Table of surface energy and mean nearest-neighbour distance for films that contain aluminium

Listed are 8 films that contain aluminium with their surface energy and mean nearest-neighbour distance, as calculated with MACE-MPA-0 in MACE.

```
crystal        crystal structure    film  surface energy (J/m²)  mean nearest-neighbour distance (Å)
AlInP2(11-20)                R3m   4.0 Å                   0.57                               2.3659
AlInO3(10-10)           P6_3/mmc   5.6 Å                   0.75                               1.9100
Th2Al(101)                I4/mcm  11.2 Å                   1.12                               3.0626
Sc2Al(10-10)            P6_3/mmc  12.6 Å                   1.41                               2.8863
LiAlO2(001)             P4_12_12   4.7 Å                   1.53                               1.7472
InAlN2(110)                I-42d   8.2 Å                   1.70                               1.9259
Al3NiRu2(100)               Cmmm   4.1 Å                   2.16                               2.5429
Sc3Al2N5(100)               C2/m  17.7 Å                   2.66                               2.0533
```

The highest surface energy, 2.66 J/m², belongs to Sc3Al2N5(100), the lowest, 0.57 J/m², to AlInP2(11-20). Here mean nearest-neighbour distance gives no clear indication of surface energy.